**Table of lattice parameter a and band gap on the k-point mesh for crystals with the spinel structure**

For 9 crystals with the spinel structure, the table gives the lattice parameter a and band gap on the k-point mesh as calculated in VASP 6.6.1 at the PBE+U level. Zero stands for any gap under 0.1 eV.

\begin{tabular}{lrr}
\hline
crystal & a (Å) & gap on the k-point mesh (eV) \\
\hline
Al2CoO4 & 8.179 & 3.5 \\
MnAl2O4 & 8.300 & 3.1 \\
Cr2CoO4 & 8.468 & 2.6 \\
GeNi2O4 & 8.313 & 2.3 \\
BeCo2O4 & 7.730 & 2.3 \\
MnFe2O4 & 8.626 & 1.3 \\
MnNi2O4 & 8.391 & 0.0 \\
Ni2CuO4 & 8.282 & 0.0 \\
BeNi2O4 & 7.900 & 0.0 \\
\hline
\end{tabular}

The mean band gap on the k-point mesh is 0.6 eV among the 4 crystals that contain nickel and 2.6 eV among the rest. Knowing the band gap on the k-point mesh of a crystal in this table tells little about its lattice parameter a.